## Data for crystals that contain tin: density, mean nearest-neighbour distance and minimum direct gap

Listed here are the density, mean nearest-neighbour distance and minimum direct gap of 6 crystals that contain tin, each value calculated with r2SCAN in GPAW 26.7.0.

| crystal | density (g/cm³) | mean nearest-neighbour distance (Å) | minimum direct gap (eV) |
|---|---|---|---|
| Cs2SnBr6 (Fm-3m) | 4.34 | 2.9082 | 1.82 |
| YNbNi2Sn2 (R3m) | 7.63 | 2.5500 | 0.97 |
| Si3Ge4Sn (Cm) | 4.44 | 2.4311 | 0.23 |
| Li2CdSnS4 (I-42m) | 3.41 | 2.4294 | 2.38 |
| ZrSnO3 (cubic perovskite) | 6.04 | 2.2416 | 2.10 |
| TiSnO4 (F-43m) | 2.42 | 1.8204 | 4.65 |

In this table the largest minimum direct gap belongs to TiSnO4, with 4.65 eV, and the smallest minimum direct gap to Si3Ge4Sn, with 0.23 eV. Crystals with a larger mean nearest-neighbour distance mostly have a smaller minimum direct gap. I note Cs2SnBr6 and Si3Ge4Sn as one departure from the rule. The mean nearest-neighbour distance of Cs2SnBr6 (2.9082 Å) is larger than that of Si3Ge4Sn (2.4311 Å), and still its minimum direct gap, 1.82 eV, is larger than 0.23 eV. A similar mean nearest-neighbour distance does not mean a similar minimum direct gap here: Si3Ge4Sn (2.4311 Å) and Li2CdSnS4 (2.4294 Å) have a minimum direct gap of 0.23 eV and 2.38 eV.